Elastic constant C11 and Grüneisen parameter for crystals that contain titanium

UPET calculations with PET-OMAD-S gave the elastic constant C11 and Grüneisen parameter of the 14 crystals that contain titanium tabulated below.

| crystal | C11 (GPa) | Grüneisen parameter at 300 K |
|---|---|---|
| Ti2VC3 (I4/mmm) | 464.96 | 1.59 |
| TiVC2 (P4/mmm) | 478.78 | 2.27 |
| TiPdGe (half-Heusler) | 178.45 | 1.67 |
| TiCoSb (half-Heusler) | 265.64 | 1.66 |
| TiW2 (I4/mmm) | 305.63 | 1.44 |
| TiNiSb (half-Heusler) | 189.50 | 2.03 |
| CaTiO3 (R-3) | 264.85 | 1.17 |
| Ti2PtW (P4/mmm) | 285.55 | 1.98 |
| TiNiGe (half-Heusler) | 249.86 | 1.49 |
| Ti3PbB (Pm-3m) | 256.51 | 1.02 |
| MgTi3B8 (P6/mmm) | 559.50 | 1.44 |
| ZrTiC2 (P4/mmm) | 415.66 | 1.98 |
| TiAs (NiAs type) | 168.77 | 1.80 |
| Ti2Ag (I4/mmm) | 165.12 | 1.49 |

- The Grüneisen parameter and the elastic constant C11 show no clear relation in this table.
- Crystals that contain carbon (3 in the table) average 453.13 GPa in elastic constant C11, the remaining ones 262.67 GPa.
- The elastic constant C11 is highest for MgTi3B8 and lowest for Ti2Ag, at 559.50 GPa and 165.12 GPa.